# Results for crystals of space group Pmm2: minimum optical phonon frequency, volume per atom, maximum zone-centre phonon frequency without LO shift and density

We calculated minimum optical phonon frequency, volume per atom, maximum zone-centre phonon frequency without LO shift and density for 8 crystals of space group Pmm2. All values come from GFN1-xTB calculations carried out in tblite.

```json
[
  {"crystal": "Si3PbC4", "min. optical phonon at Γ (cm⁻¹)": 125.7, "volume per atom (Å³)": 12.4, "max. phonon at Γ, no LO shift (cm⁻¹)": 808.37, "density (g/cm³)": 5.7},
  {"crystal": "Al3Ga3As5N", "min. optical phonon at Γ (cm⁻¹)": 39.1, "volume per atom (Å³)": 20.7, "max. phonon at Γ, no LO shift (cm⁻¹)": 381.21, "density (g/cm³)": 4.5},
  {"crystal": "Al6AsP5", "min. optical phonon at Γ (cm⁻¹)": 68.8, "volume per atom (Å³)": 21.4, "max. phonon at Γ, no LO shift (cm⁻¹)": 417.30, "density (g/cm³)": 2.5},
  {"crystal": "Al2InAuP4", "min. optical phonon at Γ (cm⁻¹)": 47.4, "volume per atom (Å³)": 22.6, "max. phonon at Γ, no LO shift (cm⁻¹)": 410.45, "density (g/cm³)": 4.5},
  {"crystal": "In3BAs2P2", "min. optical phonon at Γ (cm⁻¹)": -250.2, "volume per atom (Å³)": 22.7, "max. phonon at Γ, no LO shift (cm⁻¹)": 640.75, "density (g/cm³)": 5.2},
  {"crystal": "SiGe7", "min. optical phonon at Γ (cm⁻¹)": 60.3, "volume per atom (Å³)": 24.0, "max. phonon at Γ, no LO shift (cm⁻¹)": 309.94, "density (g/cm³)": 4.6},
  {"crystal": "Ga5SbAs6", "min. optical phonon at Γ (cm⁻¹)": 36.0, "volume per atom (Å³)": 24.9, "max. phonon at Γ, no LO shift (cm⁻¹)": 241.33, "density (g/cm³)": 5.1},
  {"crystal": "Ga4SbAs3", "min. optical phonon at Γ (cm⁻¹)": 37.9, "volume per atom (Å³)": 25.3, "max. phonon at Γ, no LO shift (cm⁻¹)": 224.98, "density (g/cm³)": 5.1}
]
```

There is a general tendency for a higher maximum zone-centre phonon frequency without LO shift to go with a smaller volume per atom. The tendency does not hold for In3BAs2P2 and Al3Ga3As5N. Although the maximum zone-centre phonon frequency without LO shift of In3BAs2P2 is higher (640.75 cm⁻¹ compared with 381.21 cm⁻¹), its volume per atom of 22.7 Å³ is larger than the 20.7 Å³ of Al3Ga3As5N. The volume per atom ranges from 12.4 Å³ for Si3PbC4 to 25.3 Å³ for Ga4SbAs3.

A negative entry in the phonon frequency table marks an imaginary mode. Where such a mode appears, the structure is not stable in this form.